Point defects in crystals that contain nitrogen: outward shift of the neighbours and maximum atomic spin moment

The outward shift of the neighbours and maximum atomic spin moment shown for the following 9 point defects in crystals that contain nitrogen were obtained by calculation, with r2SCAN as the method and VASP 6.6.1 as the code.

| crystal | crystal structure | defect | mean outward shift of neighbours (Å) | max. spin moment of an atom (μB) |
|---|---|---|---|---|
| ScAl2Ga3N6 | Cm | Ga vacancy (site 3 of 3), cell of 35 atoms | 0.180 | 0.6 |
| AlGaB2N4 | Amm2 | N vacancy (next to 2 B), cell of 31 atoms | 0.245 | 0.2 |
| GaAlN2 | Cm | N vacancy (site 2 of 6), cell of 35 atoms | −0.046 | 0.2 |
| Si3N4 | I-43d | N vacancy, cell of 27 atoms | −0.049 | 0.1 |
| NaSi2N3 | Cmc2_1 | N vacancy (3-fold site), cell of 35 atoms | −0.052 | 0.2 |
| Si2GeN4 | P1 | N vacancy (site 6 of 16), cell of 27 atoms | −0.033 | 0.2 |
| Ga5In3N8 | P3m1 | Ga vacancy (site 1 of 5), cell of 47 atoms | 0.318 | 0.5 |
| Ge3N4 | P31c | N vacancy (site 2 of 4), cell of 27 atoms | −0.086 | 0.1 |
| AlGa3In4N8 | P3m1 | In vacancy (site 2 of 4), cell of 47 atoms | 0.101 | 0.6 |

Of all entries, the N vacancy in Ge3N4 shows the smallest outward shift of the neighbours, −0.086 Å, while the Ga vacancy in Ga5In3N8 shows the largest, 0.318 Å. On the whole, the outward shift of the neighbours and the maximum atomic spin moment rise together: a larger outward shift of the neighbours mostly goes with a larger maximum atomic spin moment.

One exception is the N vacancy in AlGaB2N4. Its outward shift of the neighbours of 0.245 Å is larger than the 0.101 Å of the In vacancy in AlGa3In4N8, but its maximum atomic spin moment, 0.2 μB, is smaller than that of the In vacancy in AlGa3In4N8, 0.6 μB. Taking only the 5 crystals that contain gallium, the outward shift of the neighbours averages 0.160 Å. The remaining crystals average −0.055 Å.